Films with (001) faces: surface energy and mean nearest-neighbour distance

Calculated surface energy and mean nearest-neighbour distance of 10 films with (001) faces. Method SevenNet-0+D3(BJ), program SevenNet 0.13.0.

```
crystal,crystal structure,film,surface energy (J/m²),mean nearest-neighbour distance (Å)
Mg2ZnO3(001),Immm,9.1 Å,2.507,2.0494
MgSiO3(001),C2/m,11.1 Å,1.764,1.6991
TiSiO4(001),P2/c,6.7 Å,1.439,1.7798
TiO2(001),I4_1/amd,14.2 Å,1.336,1.9430
GeO2(001),rutile,7.2 Å,2.269,1.8412
NaCO2(001),P2_1/c,20.8 Å,1.504,1.5293
ScVO4(001),I4_1/a,13.2 Å,0.716,1.8187
SnO2(001),rutile,4.8 Å,2.103,1.9876
RbF(001),rock salt,5.7 Å,0.258,2.7956
ZrTiO4(001),P2/c,5.1 Å,1.146,1.9260
```

Here, knowing mean nearest-neighbour distance says little about surface energy. The mean nearest-neighbour distance of GeO2(001) (1.8412 Å) is close to that of ScVO4(001) (1.8187 Å), while their surface energy differs clearly, 2.269 J/m² against 0.716 J/m².